The phonon-limited electron mobility at 300 K, density and longitudinal speed of sound below are computed values. We got them with PBEsol in Quantum ESPRESSO 7.5, for 6 crystals that contain cadmium. Mobilities combine HSE06 bands (VASP) with GGA electron–phonon couplings (Quantum ESPRESSO).

```
crystal,structure,electron mobility at 300 K (cm²/(V s)),density (g/cm³),longitudinal speed of sound (km/s)
Cd2SeS,P-6m2,665.9,6.52,3.775
ZnCdSeS,P3m1,520.2,5.12,4.234
CdZnS2,R3m,406.4,4.59,4.657
CdS,wurtzite,386.8,4.83,4.174
CdZnS2,P3m1,376.1,4.59,4.637
Zn3CdO4,P-43m,330.7,6.06,5.383
```

Now compare the longitudinal speed of sound with the phonon-limited electron mobility at 300 K. A higher longitudinal speed of sound mostly comes with a lower phonon-limited electron mobility at 300 K. The trend isn't perfect. Compare ZnCdSeS with CdS. Longitudinal speed of sound: 4.234 km/s and 4.174 km/s. Phonon-limited electron mobility at 300 K: 520.2 cm²/(V s) and 386.8 cm²/(V s). So ZnCdSeS has the higher longitudinal speed of sound, but its phonon-limited electron mobility at 300 K is higher. The longitudinal speed of sound runs from 3.775 km/s for Cd2SeS up to 5.383 km/s for Zn3CdO4.